### Computed mean nearest-neighbour distance, formation energy and band gap of selected crystals that contain magnesium

For 16 crystals that contain magnesium, the table lists mean nearest-neighbour distance, formation energy and band gap as calculated at the r2SCAN level in the unnamed code.

| crystal | mean nearest-neighbour distance (Å) | formation energy (eV/atom) | band gap (eV) |
|---|---|---|---|
| Sr2CaMgCu4P4 (C2/m) | 2.5472 | −0.8380 | 0.0 |
| La2MgSiO6 (R-3) | 1.9612 | −3.4404 | 4.5 |
| Li2Mg (cubic Laves) | 2.9285 | 0.0038 | 0.0 |
| MgPd3 (Cu3Au type) | 2.7799 | −0.4691 | 0.0 |
| Mg5Zn2Al (Amm2) | 2.9248 | −0.0058 | 0.0 |
| Mg2InCuS4 (I-42m) | 2.3791 | −1.1493 | 1.5 |
| Mg2BiSb3O12 (Cmm2) | 1.9974 | −1.8073 | 1.2 |
| MgZn2 (cubic Laves) | 2.7204 | −0.1481 | 0.0 |
| MgZrO3 (R-3) | 2.0399 | −3.3668 | 5.1 |
| BaMgSi (P4/nmm) | 3.0312 | −0.4768 | 0.0 |
| Ba3MgO (Pm-3m) | 3.0286 | −1.1194 | 0.0 |
| MgZn3Te2Se2 (C2) | 2.5278 | −0.8208 | 2.0 |
| Ca3Mg3N4 (C2) | 2.1591 | −0.8221 | 1.2 |
| NaMgF3 (Cmcm) | 2.0430 | −3.4840 | 7.9 |
| Mg2CdWTe6 (Imm2) | 2.6800 | −0.1711 | 0.0 |
| Sr2MgReO6 (Fm-3m) | 2.0972 | −2.7243 | 0.0 |

I see a general tendency for formation energy and mean nearest-neighbour distance to increase together. Mg2CdWTe6 and Ba3MgO go against this: Mg2CdWTe6 has the higher formation energy of the two (−0.1711 eV/atom against −1.1194 eV/atom), yet its mean nearest-neighbour distance is smaller (2.6800 Å against 3.0286 Å). Another case I noted: the formation energy of Mg5Zn2Al is higher than that of BaMgSi (−0.0058 eV/atom and −0.4768 eV/atom), while its mean nearest-neighbour distance, at 2.9248 Å, is smaller than the 3.0312 Å I obtained for BaMgSi. Of all entries, BaMgSi shows the largest mean nearest-neighbour distance (3.0312 Å) and La2MgSiO6 the smallest (1.9612 Å).